None of the values in this table are measured. The Young's modulus and elastic constant C13 of these 13 crystals of space group R-3m come from PBEsol calculations carried out in the unnamed code.

```
crystal,Young's modulus (GPa),C13 (GPa)
Cs2Pb2O3,35.23,3.91
Cs2Sn2O3,43.91,3.73
Cs2Ge2O3,49.93,4.67
Cd2TeSe,66.73,48.60
Sn8Te4SeS3,77.25,41.13
TaSiGe2,136.14,127.31
SiGe,136.63,35.45
Hf2Ni3S2,156.80,122.65
MoGeO2,212.00,46.28
Ta3Mo2,235.43,188.20
Hf2Al3Ir,247.74,100.54
Nb2Mo3,254.07,190.60
Sc3AlN4,382.93,98.08
```

In most cases, going to a crystal with a higher elastic constant C13 also brings a higher Young's modulus. The tendency does not hold everywhere. Take Cd2TeSe and SiGe: Cd2TeSe has the higher elastic constant C13, 48.60 GPa against 35.45 GPa, but its Young's modulus of 66.73 GPa is lower than the 136.63 GPa of SiGe.

Going down a group changes one element at a time in Cs2Ge2O3 49.93 GPa, Cs2Sn2O3 43.91 GPa, Cs2Pb2O3 35.23 GPa, and the Young's modulus decreases at every step. If we sort the table by Young's modulus, Sc3AlN4 comes out on top with 382.93 GPa and Cs2Pb2O3 at the bottom with 35.23 GPa.